Computed density, minimum direct gap and mean nearest-neighbour distance for crystals that contain tellurium

For 14 crystals that contain tellurium, the density, minimum direct gap and mean nearest-neighbour distance given in the table were obtained from SCAN calculations performed with VASP 6.6.1. The mean atomic mass requires no calculation, as it is fixed by the chemical formula.

| crystal | structure | density (g/cm³) | minimum direct gap (eV) | mean nearest-neighbour distance (Å) | mean atomic mass (u) |
|---|---|---|---|---|---|
| Rb2TeCl6 | Fm-3m | 3.2 | 2.9 | 2.7874 | 57 |
| Mg2TeSe | P-4m2 | 3.6 | 2.5 | 2.6418 | 64 |
| MgTe | P4_2/mnm | 3.6 | 3.0 | 2.7750 | 76 |
| NaScTe2 | I4/mcm | 4.2 | 1.3 | 2.9964 | 81 |
| BaNa2SiTe4 | I-42m | 4.3 | 1.4 | 2.7839 | 90 |
| Sr4Te3S | Pm-3m | 4.5 | 2.3 | 3.2819 | 96 |
| MgZnTe2 | P3m1 | 4.6 | 1.7 | 2.6775 | 86 |
| Cd2TeS | P3m1 | 5.4 | 0.4 | 2.6159 | 96 |
| Cd2TeS | P-4m2 | 5.4 | 0.8 | 2.6375 | 96 |
| Zn2Cd2Te3Se | R3m | 5.7 | 0.9 | 2.6165 | 102 |
| In6TeO12 | R-3 | 7.2 | 1.8 | 2.0231 | 53 |
| SnPbTe2 | R-3m | 7.3 | 0.4 | 3.1952 | 145 |
| SnPb3Te4 | Cmmm | 7.7 | 0.5 | 3.2152 | 156 |
| Pb2TeS | R-3m | 7.9 | 0.8 | 3.0599 | 144 |

A mean minimum direct gap of 2.4 eV is found for the 3 crystals that contain magnesium, against 1.2 eV for the remaining crystals. Across the table, the minimum direct gap generally runs opposite to the mean atomic mass: where the mean atomic mass is higher, the minimum direct gap is usually smaller. This trend does not hold for every pair, however. Of Sr4Te3S and NaScTe2, Sr4Te3S has the higher mean atomic mass (96 u against 81 u), yet its minimum direct gap (2.3 eV) is larger than that of NaScTe2 (1.3 eV). An additional exception appears for MgTe and In6TeO12, where the higher mean atomic mass belongs to MgTe (76 u, as opposed to 53 u) even though the minimum direct gap of MgTe is larger (3.0 eV compared with 1.8 eV).